### Outward shift of the neighbours and maximum shift of a host atom of point defects in crystals that contain indium

This page lists the outward shift of the neighbours and maximum shift of a host atom of 10 point defects in crystals that contain indium. I calculated all values with PET-OMat-S in UPET 0.3.1.

```
crystal,crystal structure,defect,mean outward shift of neighbours (Å),max. shift of a host atom (Å)
Al3In2P5,Imm2,"P vacancy (site 1 of 3), cell of 29 atoms",-0.05,0.607
AlIn3As4,Pmm2,"As vacancy (next to 1 Al and 3 In), cell of 31 atoms",-0.08,0.526
GaInCdO4,R3m,"In vacancy, cell of 27 atoms",0.23,0.320
AlIn3O6,R3,"Al-on-In antisite (site 2 of 3), cell of 40 atoms",-0.18,0.245
ScInCS,P3m1,"C vacancy, cell of 35 atoms",0.03,0.227
AlInP2,P3m1,"In vacancy (site 1 of 2), cell of 31 atoms",-0.17,0.203
GaIn2N3,P3m1,"In vacancy (site 3 of 4), cell of 35 atoms",0.17,0.179
In2Cu2SeS3,C2,"Se-on-S antisite (site 2 of 2), cell of 32 atoms",0.11,0.178
Al3InAs3P,Pm,"Al-on-P antisite, cell of 32 atoms",0.15,0.162
AlGa2InSb4,Pmm2,"Al-on-In antisite, −2.25% biaxial strain in the (100) plane, cell of 32 atoms",-0.12,0.128
```

Of all entries, the In vacancy in GaInCdO4 has the largest outward shift of the neighbours, at 0.23 Å, and the Al-on-In antisite in AlIn3O6 has the smallest, at -0.18 Å. In this set, maximum shift of a host atom and outward shift of the neighbours do not seem to be related in any clear way. Of the entries, 6 contain aluminium. Their mean outward shift of the neighbours is -0.07 Å, while the other crystals come to 0.14 Å.